We calculate the band gap and formation energy of 18 crystals of space group Cm that contain selenium with r2SCAN, using GPAW, and collect the results in the table below. The mean atomic mass needs no calculation, since the formula fixes it.

```
crystal        mean atomic mass (u)  band gap (eV)  formation energy (eV/atom)
Sc2Sn2Se5                      80.2          0.718                      -1.201
Ba4Y2ScInSe10                  93.1          1.891                      -2.069
Ge6TeSe5                       79.9          0.519                      -0.147
Zn3CdHg2Se6                    98.6          0.585                      -0.613
Hg5Te3Se2                     154.4          0.000                      -0.243
BaAg2GeSe3S                    86.8          0.522                      -0.861
Cd3HgTe3Se                    124.9          0.486                      -0.503
Mg3CdSe4                       62.7          2.557                      -1.293
Mg2Ge2Te3Se3                   81.4          0.000                      -0.431
Cd6TeSe5                       99.7          0.823                      -0.716
Zn2Pb3Se2S3                   100.6          1.446                      -0.683
Cd6Te5Se                      116.0          1.010                      -0.586
Ir3Te2Se4                     127.5          0.000                      -0.394
Ge3Sb2Te3Se2S                  94.0          0.498                      -0.086
Ir3Te5Se                      143.7          0.000                      -0.381
Hg4Te3Se                      158.0          0.000                      -0.227
Cu6SeS5                        51.7          0.000                      -0.280
Cd5Te3Se2                     110.3          0.954                      -0.631
```

Averaging the band gap gives 0.390 eV over the 11 crystals that contain tellurium and 1.103 eV over the others. The table shows a tendency for formation energy to fall where band gap rises. One departure is seen for Ge6TeSe5, whose band gap of 0.519 eV is larger than the 0.000 eV of Mg2Ge2Te3Se3, while its formation energy of -0.147 eV/atom is higher than the -0.431 eV/atom of Mg2Ge2Te3Se3.